Crystals that contain iridium: net spin moment per atom, volume per atom and formation energy

Below are the net spin moment per atom, volume per atom and formation energy of 11 crystals that contain iridium. They were calculated with PBE+U. The program was VASP. Unlike the other columns, the mean atomic mass does not come from the calculations. It is read off the formula.

| crystal | structure | net moment per atom (μB) | volume per atom (Å³) | formation energy (eV/atom) | mean atomic mass (u) |
|---|---|---|---|---|---|
| GdIr9Ge2 | I4_1/amd | 0.588 | 16.2 | −0.140 | 169 |
| Gd3Ir4As4 | I-43m | 1.989 | 20.7 | −0.557 | 140 |
| EuIrP | P2_13 | 2.327 | 21.2 | −1.016 | 125 |
| EuIr2P2 | P3_221 | 1.400 | 18.7 | −0.931 | 120 |
| Eu2Ga3Ir | P6_3/mmc | 2.384 | 20.9 | −0.556 | 118 |
| Gd2IrSi3 | P6/mmm | 1.781 | 19.8 | −0.887 | 98 |
| Na3Gd3IrAs4 | P6_3mc | 1.991 | 24.0 | −0.759 | 94 |
| Eu2Pd3IrSi4 | C222 | 0.000 | 18.2 | −0.776 | 93 |
| MgNi3Ir4O12 | Im-3 | 0.402 | 10.8 | −1.191 | 58 |
| Sr3MnIrO6 | R-3c | 0.364 | 14.2 | −2.481 | 55 |
| Li3Mn2IrO6 | C2/m | 0.667 | 9.8 | −1.897 | 35 |

The volume per atom ranges from 9.8 Å³ for Li3Mn2IrO6 to 24.0 Å³ for Na3Gd3IrAs4. The table shows a tendency. The volume per atom mostly grows with the net spin moment per atom. Compare Li3Mn2IrO6 with Eu2Pd3IrSi4. The net spin moment per atom is larger for Li3Mn2IrO6 (0.667 μB against 0.000 μB). The volume per atom is smaller for Li3Mn2IrO6 (9.8 Å³ against 18.2 Å³). This runs against the tendency. The comparison of Eu2Ga3Ir with Na3Gd3IrAs4 also runs against the tendency. The net spin moment per atom is 2.384 μB for Eu2Ga3Ir and 1.991 μB for Na3Gd3IrAs4, so it is larger for Eu2Ga3Ir. The volume per atom is 20.9 Å³ for Eu2Ga3Ir and 24.0 Å³ for Na3Gd3IrAs4, so it is smaller for Eu2Ga3Ir. The 3 crystals that contain oxygen have a mean volume per atom of 11.6 Å³. The remaining crystals have a mean of 20.0 Å³. Whether each of these crystals can be made is not shown by these calculations. Some have so far existed only on paper.